The work function and density of states near the Fermi level of films with (10-10) faces

Calculations with PW91 in SIESTA 5.4.2 provide the work function and density of states near the Fermi level of the 10 films with (10-10) faces gathered in the table below. It should be said that the structures were not relaxed in these calculations but had been relaxed beforehand with PBEsol.

```
crystal         crystal structure    film  work function (eV)  DOS within 0.2 eV of the Fermi level (states/eV per atom)
ScCuSi(10-10)               P-62m  11.0 Å               2.843                                                        0.3
Ti2CN(10-10)                 R-3m   3.5 Å               3.038                                                        0.4
TaCrC2(10-10)                R-3m   4.4 Å               3.893                                                        0.4
TiGaNi(10-10)               P-62m  17.4 Å               3.897                                                        0.8
VP(10-10)               NiAs type  10.7 Å               4.581                                                        0.9
TiCrSb2(10-10)              P-3m1  10.5 Å               4.596                                                        0.6
Ru(10-10)                     hcp  11.6 Å               4.646                                                        1.2
NiCu(10-10)                  R-3m   4.3 Å               4.733                                                        1.1
NiPd(10-10)                  R-3m   4.6 Å               4.839                                                        1.6
PdSe(10-10)             NiAs type   9.9 Å               5.195                                                        0.5
```

A tendency can be seen between the two properties, in that a larger work function usually comes with a higher density of states near the Fermi level. A departure from this tendency is seen for PdSe(10-10) and VP(10-10). Of the two, PdSe(10-10) has the larger work function, 5.195 eV compared with 4.581 eV, whereas its density of states near the Fermi level, 0.5 states/eV per atom, is lower than the 0.9 states/eV per atom of VP(10-10).